Computed surface energy, mean nearest-neighbour distance and work function for films that contain carbon

In VASP, with LDA, the surface energy, mean nearest-neighbour distance and work function were calculated for 16 films that contain carbon, and the table reports the results.

| crystal | crystal structure | film | surface energy (J/m²) | mean nearest-neighbour distance (Å) | work function (eV) |
|---|---|---|---|---|---|
| Co2C(001) | Pnnm | 7.1 Å | 3.44 | 1.83 | 5.5 |
| Ta2VCN2(010) | Amm2 | 8.9 Å | 3.92 | 1.94 | 4.5 |
| TaVC2(10-10) | R-3m | 3.5 Å | 3.24 | 2.02 | 4.3 |
| TaC(110) | zinc blende | 5.0 Å | 2.52 | 2.02 | 4.3 |
| Ta2NbCN2(010) | Amm2 | 9.1 Å | 3.81 | 2.04 | 4.7 |
| ZrMoCN(11-20) | P3m1 | 6.0 Å | 3.01 | 2.06 | 3.9 |
| NbW2CN2(11-20) | P-6m2 | 5.8 Å | 3.45 | 2.08 | 4.7 |
| TaMoC2(11-20) | P-6m2 | 8.8 Å | 3.48 | 2.10 | 4.4 |
| NbC(001) | rock salt | 4.4 Å | 1.96 | 2.11 | 3.7 |
| TaNbC2(110) | P4/mmm | 4.4 Å | 2.06 | 2.12 | 3.7 |
| HfTiC2(11-20) | R-3m | 7.8 Å | 4.00 | 2.12 | 4.1 |
| HfTaC2(11-20) | R-3m | 4.8 Å | 4.11 | 2.17 | 4.1 |
| Hf3TiC4(11-20) | R-3m | 4.8 Å | 4.11 | 2.18 | 4.0 |
| Hf2CN(10-10) | P-3m1 | 8.2 Å | 2.98 | 2.20 | 3.6 |
| Zr6CN5(100) | C2/m | 14.5 Å | 2.93 | 2.22 | 3.0 |
| HfC(110) | rock salt | 8.1 Å | 4.09 | 2.22 | 4.0 |

Taken over the whole table, a smaller mean nearest-neighbour distance is mostly found together with a larger work function. An exception is NbW2CN2(11-20) against TaVC2(10-10): NbW2CN2(11-20) has the larger work function of the two (4.7 eV against 4.3 eV), yet its mean nearest-neighbour distance of 2.08 Å is larger than that of TaVC2(10-10) (2.02 Å).